### Films that contain sodium: surface energy, minimum direct gap and ionisation energy

The following table gives calculated values of surface energy, minimum direct gap and ionisation energy for 11 films that contain sodium. All calculations used PBEsol and were run in VASP.

```
crystal          crystal structure    film  surface energy (J/m²)  minimum direct gap (eV)  ionisation energy (eV)
NaLi2H3(10-10)               P-3m1  10.5 Å                    0.8                      2.5                   3.499
Na3AlP2(001)                  Ibam   9.0 Å                    0.6                      1.3                   3.976
NaLaTe2(10-10)                R-3m   4.0 Å                    0.6                      0.6                   4.460
NaZnAs(100)                 P4/nmm  10.3 Å                    0.5                      0.2                   3.700
Na4SnS4(001)               P-42_1c   6.9 Å                    0.4                      2.1                   5.927
Na2O(111)             antifluorite  19.2 Å                    0.4                      1.7                   3.097
Na3AsS4(001)                 I-43m   7.0 Å                    0.3                      2.2                   6.180
KNa2SbS4(001)                I-42m  11.7 Å                    0.2                      2.2                   6.117
NaIO4(001)                  I4_1/a   5.9 Å                    0.2                      2.3                   8.195
NaCl(001)                rock salt  11.2 Å                    0.2                      5.0                   6.712
Cs2NaBr3(11-20)              P-3m1   4.7 Å                    0.1                      4.1                   5.638
```

A higher surface energy mostly goes with a lower ionisation energy in this table. The trend does not hold for every pair. Na3AlP2(001) has the higher surface energy (0.6 J/m² against 0.4 J/m²), yet its ionisation energy is higher than that of Na2O(111) (3.976 eV against 3.097 eV). The highest ionisation energy in the table belongs to NaIO4(001), with 8.195 eV. The lowest belongs to Na2O(111), with 3.097 eV.